**Computed density of states near the Fermi level, bulk modulus and volume per atom of crystals that contain aluminium**

This table collects density of states near the Fermi level, bulk modulus and volume per atom for 8 crystals that contain aluminium, each calculated with PBE in the unnamed code.

```
crystal     structure  DOS within 0.2 eV of the Fermi level (states/eV per atom)  bulk modulus (GPa)  volume per atom (Å³)
AlRu            P2_13                                                      0.793              188.70                14.111
Mg6AlSn         P-6m2                                                      0.377               43.02                21.916
Al2NiRu        P4/mmm                                                      0.357              177.50                12.903
Al2RhRu       Heusler                                                      0.292              201.40                13.477
ZrAl3          I4/mmm                                                      0.272              102.98                17.465
Al3CuPt          P3m1                                                      0.201              124.24                15.788
Al2Ga2AsN3        R3m                                                      0.156              125.38                13.499
AlGa2As2N        P3m1                                                      0.075               80.05                19.002
```

Volume per atom ranges from 12.903 Å³ for Al2NiRu up to 21.916 Å³ for Mg6AlSn. Crystals with a higher bulk modulus mostly have a smaller volume per atom. AlRu and Al2NiRu go against this: AlRu has the higher bulk modulus of the two (188.70 GPa against 177.50 GPa), yet its volume per atom is larger, 14.111 Å³ against 12.903 Å³. Split by whether they contain ruthenium, the crystals differ in mean volume per atom: 13.497 Å³ for those 3, 17.534 Å³ for the others.